### Minimum direct gap and effective electron mass of crystals that contain nitrogen, calculated values

For this sheet I ran r2SCAN calculations in VASP on 12 crystals that contain nitrogen. The table gives the resulting minimum direct gap and effective electron mass.

| crystal | minimum direct gap (eV) | electron mass (mₑ) |
|---|---|---|
| YGaIn4N6 (Cm) | 1.0 | 0.132 |
| Ca2AuN (Heusler) | 0.8 | 0.171 |
| YGa2InN4 (I-4) | 1.9 | 0.213 |
| ZnInSiN3 (Cc) | 2.3 | 0.246 |
| MgGeN2 (Pna2_1) | 3.3 | 0.260 |
| Li5GaTeN2 (P4/mmm) | 1.0 | 0.264 |
| Y2Sc2InN5 (Immm) | 1.1 | 0.345 |
| Si5Ge7N16 (P1) | 3.9 | 0.361 |
| YScGa4N6 (Cm) | 3.1 | 0.476 |
| YHfNO2 (Pmma) | 1.5 | 0.480 |
| Si5GeN8 (Cc) | 4.9 | 0.501 |
| Si3N4 (P31c) | 5.4 | 0.689 |

Crystals with a larger effective electron mass mostly have a larger minimum direct gap as well. The tendency does not hold for YHfNO2 and MgGeN2: although the effective electron mass of YHfNO2 (0.480 mₑ) is larger than that of MgGeN2 (0.260 mₑ), the minimum direct gap of YHfNO2 (1.5 eV) is smaller than that of MgGeN2 (3.3 eV). A further exception is Li5GaTeN2 against YGa2InN4: Li5GaTeN2 has the larger effective electron mass (0.264 mₑ versus 0.213 mₑ), but its minimum direct gap is smaller, at 1.0 eV compared with 1.9 eV. Among these crystals, the effective electron mass of Si3N4 is largest, at 0.689 mₑ, while that of YGaIn4N6 is smallest, at 0.132 mₑ.

I cannot tell from these calculations whether every crystal here can actually be made. Some of them are known only on paper.